Calculated values of elastic constant C13, maximum zone-centre phonon frequency without LO shift and elastic constant C12 for 7 crystals of space group I4/mmm follow. All runs used PET-OMAD-S in UPET 0.3.1.

\begin{tabular}{lrrr}
\hline
crystal & C13 (GPa) & max. phonon at Γ, no LO shift (cm⁻¹) & C12 (GPa) \\
\hline
Nb2W3 & 164 & 235.44 & 175 \\
W2Mo & 206 & 247.71 & 207 \\
V2Se5 & 37 & 315.13 & 87 \\
Sc2GaN3 & 136 & 665.77 & 58 \\
KCu2BN2 & 83 & 1610.78 & 127 \\
SrC2 & 11 & 1855.84 & 30 \\
Li2PdH4 & 10 & 1897.50 & 8 \\
\hline
\end{tabular}

Crystals with a higher maximum zone-centre phonon frequency without LO shift mostly have a lower elastic constant C13. W2Mo runs against this: its maximum zone-centre phonon frequency without LO shift is higher than that of Nb2W3 (247.71 cm⁻¹ against 235.44 cm⁻¹), but its elastic constant C13 is higher (206 GPa against 164 GPa). The maximum zone-centre phonon frequency without LO shift is highest for Li2PdH4 (1897.50 cm⁻¹) and lowest for Nb2W3 (235.44 cm⁻¹).